## Elemental crystals: calculated Drude plasma energy and product of resistivity and mean free path

All entries in the table below, the Drude plasma energy and product of resistivity and mean free path of 9 elemental crystals, are results of calculations with r2SCAN performed in VASP. Before these calculations, all structures were relaxed with PBEsol.

<table>
<tr><th>crystal</th><th>structure</th><th>Drude plasma energy (eV)</th><th>resistivity × mean free path (×10⁻¹⁶ Ω m²)</th></tr>
<tr><td>Li</td><td>fcc</td><td>7.0</td><td>9.36</td></tr>
<tr><td>W</td><td>bcc</td><td>7.6</td><td>8.78</td></tr>
<tr><td>Mo</td><td>bcc</td><td>8.8</td><td>6.12</td></tr>
<tr><td>Pd</td><td>fcc</td><td>7.5</td><td>4.33</td></tr>
<tr><td>Co</td><td>bcc</td><td>8.9</td><td>4.26</td></tr>
<tr><td>Ta</td><td>bcc</td><td>9.1</td><td>4.21</td></tr>
<tr><td>Ir</td><td>fcc</td><td>10.9</td><td>3.70</td></tr>
<tr><td>V</td><td>bcc</td><td>8.4</td><td>3.45</td></tr>
<tr><td>Rh</td><td>fcc</td><td>10.5</td><td>3.21</td></tr>
</table>

In this set, no crystal exceeds Li in product of resistivity and mean free path (9.36 ×10⁻¹⁶ Ω m²), and none falls below Rh (3.21 ×10⁻¹⁶ Ω m²). There is a general tendency for the product of resistivity and mean free path to be smaller where the Drude plasma energy is higher. The tendency breaks down for Co and V: Co has the higher Drude plasma energy of the two (8.9 eV against 8.4 eV), yet its product of resistivity and mean free path (4.26 ×10⁻¹⁶ Ω m²) is larger than that of V (3.45 ×10⁻¹⁶ Ω m²). With a Drude plasma energy of 7.6 eV for W and 7.5 eV for Pd, the two crystals are close in this respect, but their product of resistivity and mean free path values of 8.78 ×10⁻¹⁶ Ω m² and 4.33 ×10⁻¹⁶ Ω m² are clearly apart.